**Calculated ionisation energy and band gap for films with (110) faces**

The table below lists the ionisation energy and band gap of 9 films with (110) faces. All values were calculated with LDA in GPAW. The crystal structures used here had been relaxed beforehand with a different method, HSE06.

| crystal | crystal structure | film | ionisation energy (eV) | band gap (eV) |
|---|---|---|---|---|
| Ba3ZnN2O(110) | P4/mmm | 14.4 Å | 2.704 | 0.233 |
| In2GeTe(110) | I-42d | 6.8 Å | 4.780 | 0.393 |
| CdSn4Se5(110) | I4/m | 13.2 Å | 4.514 | 0.402 |
| Pb3TeSe2(110) | P2/m | 11.4 Å | 4.697 | 0.462 |
| SiN2(110) | Pa-3 | 6.3 Å | 5.889 | 0.644 |
| MgVO3(110) | Cmcm | 4.7 Å | 4.767 | 0.913 |
| Ga2GeTe(110) | I-42d | 4.2 Å | 5.233 | 1.081 |
| Sr2SnO4(110) | Cmce | 13.0 Å | 5.571 | 2.371 |
| Cs4TlCl5(110) | I4 | 7.6 Å | 5.282 | 3.825 |

The band gap ranges from 0.233 eV for Ba3ZnN2O(110) up to 3.825 eV for Cs4TlCl5(110). On the whole, the ionisation energy tends to be higher where the band gap is larger. Pb3TeSe2(110) departs from this tendency: its band gap is larger than that of In2GeTe(110) (0.462 eV against 0.393 eV), yet its ionisation energy is lower (4.697 eV against 4.780 eV). Another case that does not fit is the comparison of Ga2GeTe(110) with SiN2(110). Here Ga2GeTe(110) reaches a larger band gap of 1.081 eV, compared with 0.644 eV for SiN2(110), and yet its ionisation energy of 5.233 eV is lower than the 5.889 eV of SiN2(110).